### Calculated outward shift of the neighbours and defect formation energy for silicon vacancies

We calculate the outward shift of the neighbours and defect formation energy of 9 silicon vacancies with LDA in CP2K and collect the values in the table below.

```
crystal   crystal structure                                                                                         defect  mean outward shift of neighbours (Å)  defect formation energy (eV)
Si2Ge                  P3m1                                                     Si vacancy (site 6 of 8), cell of 35 atoms                                -0.233                         3.349
Si3Sn                 P-4m2                                           Si vacancy (next to 2 Si and 2 Sn), cell of 31 atoms                                -0.465                         1.879
Si6Ge7Sn                 R3                                                     Si vacancy (site 1 of 2), cell of 27 atoms                                -0.299                         2.763
TiSi2O6                C222                                                                   Si vacancy, cell of 35 atoms                                -0.306                        13.190
Si14GeSn              P-42m                                                     Si vacancy (site 5 of 5), cell of 31 atoms                                -0.144                         3.663
SiGe                   Imm2                            Si vacancy, −1% biaxial strain in the (001) plane, cell of 31 atoms                                -0.203                         2.621
ZrTi3Si8               C222                                                     Si vacancy (site 1 of 3), cell of 23 atoms                                -0.018                         2.835
Si7Ge                   R3m                                                     Si vacancy (site 1 of 7), cell of 31 atoms                                -0.145                         2.586
Si2GeSn                Pmm2  Si vacancy (next to 2 Ge and 2 Si), +1.5% biaxial strain in the (001) plane, cell of 31 atoms                                -0.222                         2.942
```

Knowing the defect formation energy tells us little about the outward shift of the neighbours here. The 6 crystals that contain germanium have a mean defect formation energy of 2.987 eV, the others one of 5.968 eV. The defect formation energy ranges from 1.879 eV for the Si vacancy in Si3Sn to 13.190 eV for the Si vacancy in TiSi2O6.

We treat the defects as neutral and take the pure elements as the source and sink of exchanged atoms.